Calculated elastic constant C13, shear modulus, elastic constant C11 and mean nearest-neighbour distance for crystals of space group P3m1 that contain palladium

This table contains calculated values of the elastic constant C13, shear modulus, elastic constant C11 and mean nearest-neighbour distance for 9 crystals of space group P3m1 that contain palladium. The calculations were made with EAM in LAMMPS 22 Jul 2025.

```
crystal     C13 (GPa)  shear modulus (GPa)  C11 (GPa)  mean nearest-neighbour distance (Å)
Co2Ni2PdPt        117                 57.0     271.90                                 2.52
Co3Ni2Pd          112                 63.8     277.31                                 2.50
Fe2PdPt           106                 50.3     260.98                                 2.56
Fe2NiPd            77                 41.2     200.92                                 2.55
Co2Ni3Pd          107                 64.1     276.70                                 2.50
Fe3Co10Pd         110                 53.0     234.26                                 2.50
Fe2Co2NiPd         93                 51.6     248.30                                 2.52
Co11Pd3           123                 57.2     257.90                                 2.51
Co2Ni2CuPd         95                 58.8     251.54                                 2.51
```

The mean nearest-neighbour distance mostly decreases as the shear modulus increases. An exception is Co2Ni2CuPd: its shear modulus is higher than that of Fe3Co10Pd (58.8 GPa against 53.0 GPa), yet its mean nearest-neighbour distance is larger (2.51 Å against 2.50 Å). Crystals that contain iron, 4 in number, have a mean shear modulus of 49.0 GPa. For the others the mean is 60.2 GPa.